The following table gives the degrees of spin polarisation near the Fermi level of 10 crystals that contain iron. The values are results of PW91 calculations carried out in SIESTA. Geometries were taken from a prior relaxation with PBEsol. Unlike the other quantities, the mean atomic mass requires no calculation beyond the formula.

| crystal | structure | degree of spin polarisation (%) | mean atomic mass (u) |
|---|---|---|---|
| Al2FeB6 | C2/m | 15 | 19.4 |
| FeHSe2 | Pnnm | 4 | 53.7 |
| MnFe3 | P2/m | 46 | 55.6 |
| MnFeCoNi | Pmmm | 37 | 57.1 |
| MnFe2CoNi4 | Pmmm | 46 | 57.5 |
| FeNi3 | Pmmn | 63 | 58.0 |
| LaScFe4 | F-43m | 41 | 67.9 |
| Fe2CoNi4Pt | Pmmm | 46 | 75.1 |
| CsFe2As2 | I4/mmm | 67 | 78.9 |
| Fe2PdPt | Pmmm | 51 | 103.3 |

Sorting the table by degree of spin polarisation near the Fermi level shows the mean atomic mass increasing for the most part. The tendency fails for MnFe3 relative to LaScFe4: the degree of spin polarisation near the Fermi level is higher for MnFe3 (46 %, as against 41 %), whereas the mean atomic mass is lower (55.6 u, as against 67.9 u). Of the crystals in the table, CsFe2As2 has the highest degree of spin polarisation near the Fermi level, at 67 %, and FeHSe2 the lowest, at 4 %.